Films with (100) faces that contain nitrogen: mean nearest-neighbour distance and minimum direct gap

For 14 films with (100) faces that contain nitrogen, the table gives the mean nearest-neighbour distance and minimum direct gap as calculated with PBE using VASP.

```
crystal        crystal structure                     film  mean nearest-neighbour distance (Å)  minimum direct gap (eV)
Al5As2N3(100)              I-4m2                    3.5 Å                                 2.00                     0.22
Al2GaP2N(100)              I-4m2                    5.5 Å                                 2.11                     0.51
Ga2InN3(100)              Cmc2_1                   15.0 Å                                 1.97                     1.07
AlGa2P2N(100)               Imm2                    3.6 Å                                 2.09                     1.09
AlB2N3(100)                 Imm2                    4.1 Å                                 1.55                     1.28
Sc4InN5(100)                I4/m                   14.4 Å                                 2.17                     1.29
Al3PN2(100)                 Imm2                    5.0 Å                                 1.93                     1.41
B3AsN2(100)                 Imm2                    7.1 Å                                 1.63                     1.53
YAlGaN3(100)                P2_1                    5.1 Å                                 1.91                     1.53
ZnSiN2(100)               Pna2_1                   13.2 Å                                 1.79                     2.00
GaAlN2(100)                    –  10 Å, Al at the surface                                 1.87                     2.31
Li2CN2(100)               I4/mmm                    5.6 Å                                 1.55                     3.43
Si2CN4(100)                 Aea2                    8.3 Å                                 1.48                     3.72
CsCSN(100)                     –    8 Å, S at the surface                                 1.81                     4.07
```

At 4.07 eV, the minimum direct gap of CsCSN(100) is the largest in the table. That of Al5As2N3(100), at 0.22 eV, is the smallest. A larger mean nearest-neighbour distance mostly goes with a smaller minimum direct gap.

GaAlN2(100) runs against this: its mean nearest-neighbour distance is larger than that of AlB2N3(100) (1.87 Å against 1.55 Å), yet its minimum direct gap is larger (2.31 eV against 1.28 eV). Averaged over the 3 crystals that contain carbon, the minimum direct gap is 3.74 eV, against 1.29 eV for the rest.